### Results for crystals that contain aluminium: band gap, effective hole mass and effective electron mass

Below are calculated values for 8 crystals that contain aluminium. The table gives the band gap, effective hole mass and effective electron mass, computed with LDA in SIESTA. These calculations start from structures relaxed with a different method, HSE06.

```
crystal     structure  band gap (eV)  hole mass (mₑ)  electron mass (mₑ)
AlGaCu2Se4        I-4          0.595           0.240                0.08
AlGaAg2Se4        I-4          0.744           0.255                0.09
Li2AlGaSe4        I-4          2.485           0.487                0.24
Mg2AlAgS4        Ama2          1.379           0.687                0.22
AlCdNO         Pmc2_1          0.800           1.024                0.22
AlHgNO           Pmma          2.201           1.232                0.59
MgAlNO         Pmc2_1          2.925           1.394                0.31
Al2GaBiO6          R3          2.550           1.669                0.58
```

The effective electron mass ranges from 0.08 mₑ for AlGaCu2Se4 to 0.59 mₑ for AlHgNO. In general, a larger effective electron mass goes with a larger effective hole mass. Li2AlGaSe4 and AlCdNO go against this. Li2AlGaSe4 has a larger effective electron mass (0.24 mₑ against 0.22 mₑ), yet its effective hole mass is smaller (0.487 mₑ against 1.024 mₑ). The 4 crystals that contain oxygen have a mean effective electron mass of 0.42 mₑ. The others have a mean of 0.16 mₑ. The calculations give no answer on whether all these crystals can be made. Some of them are only hypothetical.